# Crystals that contain gallium: calculated Fermi velocity and mean nearest-neighbour distance

For 7 crystals that contain gallium, the Fermi velocity and mean nearest-neighbour distance were calculated with revPBE in SIESTA and are given in the table.

| crystal | structure | mean Fermi velocity (×10⁵ m/s) | mean nearest-neighbour distance (Å) |
|---|---|---|---|
| GaRu | CsCl type | 4.5 | 2.64 |
| LaGa2 | P6/mmm | 4.9 | 2.81 |
| GaTlBi2 | P4/mmm | 6.9 | 3.47 |
| ScGa2Ru | Heusler | 5.2 | 2.75 |
| Al3Ga | C2/m | 12.5 | 2.85 |
| GaSbP2 | P-4m2 | 4.9 | 2.52 |
| CaGa2 | P6/mmm | 5.8 | 2.80 |

Al3Ga has the highest Fermi velocity in the set, 12.5 ×10⁵ m/s, while GaRu has the lowest Fermi velocity, 4.5 ×10⁵ m/s. Crystals with a higher Fermi velocity tend to have a larger mean nearest-neighbour distance. The tendency does not hold for ScGa2Ru and LaGa2. Although ScGa2Ru has a higher Fermi velocity, 5.2 ×10⁵ m/s against 4.9 ×10⁵ m/s, its mean nearest-neighbour distance of 2.75 Å is smaller than the 2.81 Å of LaGa2.